# Crystals of three elements: band gap and mean nearest-neighbour distance

The values of band gap and mean nearest-neighbour distance shown here for 13 crystals of three elements were obtained from calculations with MS-B86bl, run in VASP 6.6.1.

```
crystal,structure,band gap (eV),mean nearest-neighbour distance (Å)
Ga6SbP5,P3m1,0.0,2.395
SrAuAs,P6_3/mmc,0.0,2.852
TiSnO4,I4_1md,2.1,1.987
B4As3P,Cm,1.3,2.023
SrHfO3,I4/mcm,4.3,2.193
Pr2TeO2,P-3m1,0.0,2.564
GaCuS2,I-42d,1.0,2.308
ZrTiCu,P4/nmm,0.0,2.705
SnPbSe2,R3m,0.7,2.902
GaInSb2,P3m1,0.0,2.725
Ga4Bi3Sb,I4mm,0.0,2.903
Zn3Te2Se,Imm2,1.3,2.536
In4CoPd,P4/mmm,0.0,2.688
```

On the whole, mean nearest-neighbour distance and band gap move in opposite directions here: where the mean nearest-neighbour distance is larger, the band gap is mostly smaller. The comparison of SnPbSe2 with Ga6SbP5 runs against the tendency: the mean nearest-neighbour distance of SnPbSe2 is larger (2.902 Å against 2.395 Å), whereas its band gap is larger (0.7 eV against 0.0 eV). The largest mean nearest-neighbour distance in the table belongs to Ga4Bi3Sb (2.903 Å), the smallest to TiSnO4 (1.987 Å).